### Crystals of space group R32 and their calculated formation energy and longitudinal speed of sound

The table below lists the formation energy and longitudinal speed of sound of 7 crystals of space group R32, calculated with SevenNet-l3i5 in SevenNet.

```
crystal   formation energy (eV/atom)  longitudinal speed of sound (km/s)
ScAlO3                         -3.19                                9.17
ScGaO3                         -2.63                                7.57
YAlO3                          -3.08                                7.43
ScInO3                         -2.53                                6.75
NbCrWN3                        -0.45                                6.08
Nb3Ga2W3                       -0.14                                4.87
HgGeO3                         -0.91                                4.46
```

On the whole, the formation energy runs against the longitudinal speed of sound: where the longitudinal speed of sound is higher, the formation energy is usually lower. This does not hold for ScGaO3 and YAlO3. Although the longitudinal speed of sound of ScGaO3 is higher (7.57 km/s compared with 7.43 km/s), its formation energy is higher (-2.63 eV/atom compared with -3.08 eV/atom). The formation energy rises at every step of the series ScAlO3 -3.19 eV/atom, ScGaO3 -2.63 eV/atom, ScInO3 -2.53 eV/atom, in which one element descends its group.